Crystals that contain sulfur: calculated minimum direct gaps

The values of minimum direct gaps below were calculated, not measured. They cover 7 crystals that contain sulfur and were obtained with G0W0@HSE06 in VASP. These calculations start from structures already relaxed with r2SCAN+D3(BJ). The mean atomic mass column is derived from the formula alone.

| crystal | structure | minimum direct gap (eV) | mean atomic mass (u) |
|---|---|---|---|
| PtS2 | CdI2 type | 1.86 | 86 |
| MoSeS | R3m | 2.17 | 69 |
| HfS2 | CdI2 type | 3.19 | 81 |
| H5C9SClO | P-1 | 3.25 | 12 |
| SeC2S2N2 | Pnma | 4.93 | 28 |
| CS2 | rutile | 5.74 | 25 |
| SO2 | Aea2 | 7.64 | 21 |

Sorting by the mean atomic mass roughly sorts the crystals by the minimum direct gap in reverse. CS2 and H5C9SClO go against the tendency. The mean atomic mass is higher for CS2, at 25 u against 12 u. Its minimum direct gap is still larger, at 5.74 eV against 3.25 eV.